The table below holds the formation energy and minimum direct gap of 10 crystals of two elements. All values were calculated with PBE in CP2K.

| crystal | structure | formation energy (eV/atom) | minimum direct gap (eV) |
|---|---|---|---|
| Al2O3 | R3m | −2.9124 | 4.1 |
| GeO2 | P3_121 | −1.4846 | 3.2 |
| GeO2 | R32 | −1.4611 | 3.0 |
| SrTe | rock salt | −1.7383 | 2.5 |
| TiO2 | fluorite | −2.7587 | 1.8 |
| Si7Ge | R3m | 0.0138 | 1.3 |
| K2Se5 | P2_12_12_1 | −0.5866 | 1.0 |
| RuSi | P2_13 | −0.5851 | 0.3 |
| SiGe3 | C2/m | 0.0140 | 0.2 |
| SiGe3 | P3m1 | 0.0384 | 0.1 |

Crystals with a higher formation energy tend to have a smaller minimum direct gap. An exception is GeO2 (P3_121): its formation energy is higher than that of TiO2 (−1.4846 eV/atom against −2.7587 eV/atom), yet its minimum direct gap is larger (3.2 eV against 1.8 eV). In the table, the highest formation energy belongs to SiGe3 (P3m1) (0.0384 eV/atom) and the lowest formation energy to Al2O3 (−2.9124 eV/atom).